### The elastic constant C13, minimum optical phonon frequency and formation energy of crystals of four elements

The table below lists the elastic constant C13, minimum optical phonon frequency and formation energy of 9 crystals of four elements, calculated with MACE-MPA-0 in MACE.

```
crystal	structure	C13 (GPa)	min. optical phonon at Γ (cm⁻¹)	formation energy (eV/atom)
GaIn3Au3Sb	R3m	46.0	24.4	-0.1099
CaSc2SnO6	R3	88.8	164.4	-3.0137
CdPbTeSe	P3m1	19.6	15.7	-0.4069
LaCdPO	R-3m	64.9	66.4	-1.8839
Ti3Co3Si2Sn	P-62m	142.6	105.8	-0.6265
Ti2MnCN2	P3m1	76.6	117.5	-1.0606
InAuPd3Sn	P3m1	75.7	56.4	-0.4407
Al3GaInN5	R3m	81.4	75.8	-0.9094
Li2Mg2Pb2O5	P-3m1	64.8	26.0	-1.8148
```

Of all entries, Ti3Co3Si2Sn shows the highest elastic constant C13 and CdPbTeSe the lowest, with values of 142.6 GPa and 19.6 GPa. In general, a higher elastic constant C13 goes with a higher minimum optical phonon frequency, although the trend is not strict. The trend does not hold for Ti3Co3Si2Sn and CaSc2SnO6. Although the elastic constant C13 of Ti3Co3Si2Sn is higher, at 142.6 GPa compared with 88.8 GPa, its minimum optical phonon frequency is lower: 105.8 cm⁻¹ against 164.4 cm⁻¹.